We look at the maximum atomic spin moments of 10 crystals that contain nickel. The numbers are calculated, not measured. The method is WC, and the program is FLEUR. The crystal structures were relaxed beforehand with PBEsol. The mean atomic mass follows from the formula, not from the calculations.

```
crystal    structure  mean atomic mass (u)  max. spin moment of an atom (μB)
Mn3AlNi4       Im-3m                    53                             3.339
MnFe2Ni9      P4/mmm                    58                             3.169
MnAl3Ni4       Im-3m                    46                             3.113
Fe3Ni2          C2/m                    57                             2.500
FeCoNi2          R3m                    58                             2.292
Co2Ni9Pt      P4/mmm                    70                             1.758
CoNiCu3Pt       P4mm                    84                             1.711
Co8NiRu         P3m1                    63                             1.706
Ni2Pd      CdI2 type                    75                             0.769
Ni3Ru5         Im-3m                    85                             0.400
```

The largest maximum atomic spin moment in the table is that of Mn3AlNi4. The smallest is that of Ni3Ru5. Look at the mean atomic mass and the maximum atomic spin moment side by side. Where the mean atomic mass is higher, the maximum atomic spin moment is mostly smaller. Compare MnFe2Ni9 with Fe3Ni2. The mean atomic mass of MnFe2Ni9 is higher, 58 u against 57 u. But the maximum atomic spin moment of MnFe2Ni9 is larger, 3.169 μB against 2.500 μB. Compare CoNiCu3Pt with Ni3Ru5. The mean atomic mass is almost equal, 84 u against 85 u. The maximum atomic spin moment, however, is 1.711 μB against 0.400 μB.